# Calculated values of shear modulus, Poisson's ratio and formation energy across crystals of space group I-4m2

Using MACE 0.3.16 at the MACE-MPA-0+D3(BJ) level, we calculated the shear modulus, Poisson's ratio and formation energy of 10 crystals of space group I-4m2. The results are tabulated below.

```
crystal	shear modulus (GPa)	Poisson's ratio	formation energy (eV/atom)
ZrHf5Si2O16	92.6	0.3315	-3.5501
LuTaO4	49.3	0.3712	-3.4612
LuNbSi2O8	94.0	0.3060	-3.1195
YNbSi2O8	78.8	0.3221	-3.0641
LaNbSi2O8	59.3	0.3480	-2.9742
NbAlSi2O8	33.1	0.4348	-2.8289
TaNbB2O8	141.1	0.2661	-2.8000
LaTaGe2O8	67.7	0.3336	-2.5157
Sc3Ga5N8	58.7	0.3248	-0.9627
CdHg4S5	12.8	0.3934	-0.2990
```

Of the crystals listed, NbAlSi2O8 has the highest Poisson's ratio (0.4348) and TaNbB2O8 the lowest (0.2661). On the whole, the shear modulus tends to fall as the Poisson's ratio rises. For LaTaGe2O8 and Sc3Ga5N8 the pattern is reversed: LaTaGe2O8 has the higher Poisson's ratio (0.3336 vs 0.3248) but the higher shear modulus (67.7 GPa vs 58.7 GPa).